## Maximum atomic spin moment and gap between filled and empty levels: values for aluminium vacancies

For each of 10 aluminium vacancies, the table records the maximum atomic spin moment and gap between filled and empty levels as calculated with LDA in CP2K 2026.2. The crystal structures had previously been relaxed with r2SCAN.

| crystal | crystal structure | defect | max. spin moment of an atom (μB) | gap between filled and empty levels (eV) |
|---|---|---|---|---|
| Al7Sb6As | R3m | Al vacancy (site 3 of 7), cell of 41 atoms | 0.2 | 0.000 |
| Al2O3 | R-3 | Al vacancy (site 3 of 3), cell of 39 atoms | 0.6 | 0.000 |
| Al2GaInP4 | R3m | Al vacancy (site 2 of 2), cell of 31 atoms | 0.4 | 0.000 |
| Sc2AlGaN4 | I-4 | Al vacancy, cell of 31 atoms | 0.2 | 0.000 |
| Al2GaInO6 | R3 | Al vacancy (site 1 of 2), cell of 39 atoms | 0.5 | 0.047 |
| Al5InN6 | Cm | Al vacancy (site 4 of 5), cell of 35 atoms | 0.7 | 0.071 |
| Al3Ga2InN6 | Cm | Al vacancy (site 3 of 3), cell of 35 atoms | 0.7 | 0.072 |
| ScAl2InO6 | R3 | Al vacancy (site 1 of 2), cell of 39 atoms | 0.5 | 0.115 |
| Al2GaInN4 | Pm | Al vacancy (site 2 of 2), cell of 31 atoms | 0.7 | 0.139 |
| ScAlN2 | Pna2_1 | Al vacancy, cell of 31 atoms | 0.7 | 0.168 |

Splitting the table gives a mean gap between filled and empty levels of 0.090 eV for the 5 crystals that contain nitrogen and of 0.032 eV for all others. As a rule, though not without exceptions, the crystals whose gap between filled and empty levels is larger also have the larger maximum atomic spin moment. Compared with the Al vacancy in Al5InN6, the Al vacancy in ScAl2InO6 has the larger gap between filled and empty levels (0.115 eV against 0.071 eV) and yet the smaller maximum atomic spin moment (0.5 μB against 0.7 μB).